For 12 gallium vacancies, maximum shift of a host atom and outward shift of the neighbours were calculated with PET-OMAD-S, using UPET 0.3.1. The results are collected below.

| crystal | crystal structure | defect | max. shift of a host atom (Å) | mean outward shift of neighbours (Å) |
|---|---|---|---|---|
| Li3Ga2 | R-3m | Ga vacancy, cell of 34 atoms | 2.178 | -0.152 |
| Ga2BiSb | R3m | Ga vacancy (next to 3 Bi and 1 Sb), cell of 27 atoms | 0.492 | -0.451 |
| Ga3BiP2 | I-4m2 | Ga vacancy (next to 2 Bi and 2 P), cell of 29 atoms | 0.461 | -0.299 |
| Al2GaSb3 | P3m1 | Ga vacancy, cell of 23 atoms | 0.417 | -0.258 |
| Ga5InAs4P2 | Pm | Ga vacancy (site 3 of 5), cell of 23 atoms | 0.353 | -0.180 |
| Ga4As3N | P-43m | Ga vacancy, cell of 31 atoms | 0.344 | 0.344 |
| K2Ga3 | I4/mmm | Ga vacancy (4-fold site), cell of 29 atoms | 0.245 | -0.116 |
| Ga2AsP | Pm | Ga vacancy (site 6 of 6), cell of 23 atoms | 0.216 | -0.131 |
| GaCuSe2 | I-42d | Ga vacancy, cell of 31 atoms | 0.184 | -0.183 |
| YTi2Ga4 | I4/mmm | Ga vacancy, cell of 27 atoms | 0.133 | -0.023 |
| AlGa7Au4 | Amm2 | Ga vacancy (site 2 of 5), cell of 23 atoms | 0.121 | 0.014 |
| Ti2AlGa | Cmmm | Ga vacancy, cell of 31 atoms | 0.040 | -0.014 |

In general, the maximum shift of a host atom decreases as the outward shift of the neighbours increases, though not in every case. The trend does not always hold. The Ga vacancy in Li3Ga2 has a larger outward shift of the neighbours than the Ga vacancy in Al2GaSb3 (-0.152 Å against -0.258 Å), yet its maximum shift of a host atom is larger: 2.178 Å compared with 0.417 Å.